# Computed effective hole mass, effective electron mass and minimum direct gap for a set of crystals that contain calcium

Calculations with mBJ in VASP provide the effective hole mass, effective electron mass and minimum direct gap of 11 crystals that contain calcium, which are set out in the table below. The calculations start from crystal structures that had already been relaxed with r2SCAN.

```
crystal           hole mass (mₑ)  electron mass (mₑ)  minimum direct gap (eV)
Ca3HfTiO7 (I4mm)             1.6               0.916                     3.18
SrCa2S3 (P-3m1)              0.7               0.499                     4.08
SrCa2Se3 (P-3m1)             0.5               0.461                     3.67
CaMgNCl (I-4m2)              1.4               0.332                     2.70
CaHgSO (P6_3mc)              0.8               0.336                     2.06
Ca3ZnSe4 (Pm-3m)             0.3               0.111                     0.46
Ca3SiO (Imma)                0.2               0.136                     0.47
CaZrIn2O6 (R32)              1.7               1.176                     4.29
SrCa2Te3 (P-3m1)             0.4               0.414                     3.07
CaMgNF (I-4m2)               1.0               0.410                     2.82
CaZnC2O6 (R-3)               2.7               1.579                     7.08
```

There is a general tendency for the effective hole mass to increase along with the effective electron mass: a larger effective electron mass usually goes together with a larger effective hole mass. SrCa2Se3 runs against this tendency: its effective electron mass of 0.461 mₑ is larger than that of CaMgNCl (0.332 mₑ), yet its effective hole mass, 0.5 mₑ, is smaller than the 1.4 mₑ found for CaMgNCl. A steady decline in the effective hole mass is found along SrCa2S3 0.7 mₑ, SrCa2Se3 0.5 mₑ, SrCa2Te3 0.4 mₑ, where one element is exchanged for the next one down its group. The 5 crystals that contain oxygen have a mean effective hole mass of 1.4 mₑ, while the remaining ones have a mean of 0.7 mₑ.